## Crystals of space group P6_3mc: band gaps

For 12 crystals of space group P6_3mc, the table gives the band gaps as calculated with GLLB-SC in GPAW 26.7.0. The crystal structures used here are relaxed beforehand with PBE. The formula gives the mean atomic mass, so no calculation enters it.

| crystal | band gap (eV) | mean atomic mass (u) |
|---|---|---|
| CdHClO | 4.8 | 41.2 |
| MgBeSe2 | 4.5 | 47.8 |
| Ga2InN3 | 1.2 | 49.4 |
| CdZnS2 | 2.5 | 60.5 |
| Zn2HgS3 | 1.6 | 71.3 |
| MgCd2Se3 | 2.1 | 81.0 |
| Cd2HgS3 | 1.2 | 86.9 |
| HfC | 1.8 | 95.3 |
| MgHgSe2 | 0.9 | 95.7 |
| CdPbSeS | 2.2 | 107.7 |
| ZnCdTe2 | 1.2 | 108.2 |
| Cd3Te2Se | 0.8 | 111.9 |

Most crystals that have a larger band gap show a lower mean atomic mass. Compare CdPbSeS with Ga2InN3: CdPbSeS has the larger band gap, 2.2 eV against 1.2 eV, while its mean atomic mass of 107.7 u is higher than the 49.4 u of Ga2InN3. Of all crystals in the table, CdHClO has the largest band gap (4.8 eV) and Cd3Te2Se the smallest (0.8 eV).